In this exercise we examine 9 point defects in crystals that contain sulfur. The table reports their change in volume per atom and maximum gap near the Fermi level, each calculated with PBEsol as implemented in VASP 6.6.1.

```
crystal     crystal structure                      defect  change in volume (%)  max. gap near the Fermi level (eV)
Cd5Te4S                   R3m  Se-doped, cell of 30 atoms                  -1.3                                0.24
Cd4Se3S                    Pm                    16.7% As                  -0.4                                0.33
MgZn5Te3S3               P3m1   I-doped, cell of 36 atoms                   3.4                                0.42
ZnCu2GeS4               I-42m  In-doped, cell of 40 atoms                   1.3                                0.45
Zn8Se3S5                 P3m1                    12.5% Cu                  -1.6                                0.73
NbCu3S4                 P-43m  Pb-doped, cell of 32 atoms                   3.2                                0.89
Mg2Cd2Te3S               Pmm2  Ga-doped, cell of 32 atoms                  -0.1                                1.01
ZnS                    P6_3mc                     4.17% P                   0.1                                1.78
Ba3SeS2                 P-6m2                    8.33% La                  -2.4                                1.83
```

No clear tendency links the maximum gap near the Fermi level with the change in volume per atom in this set of crystals. The 3 crystals that contain selenium have a mean change in volume per atom of -1.5 %, the others one of 1.1 %.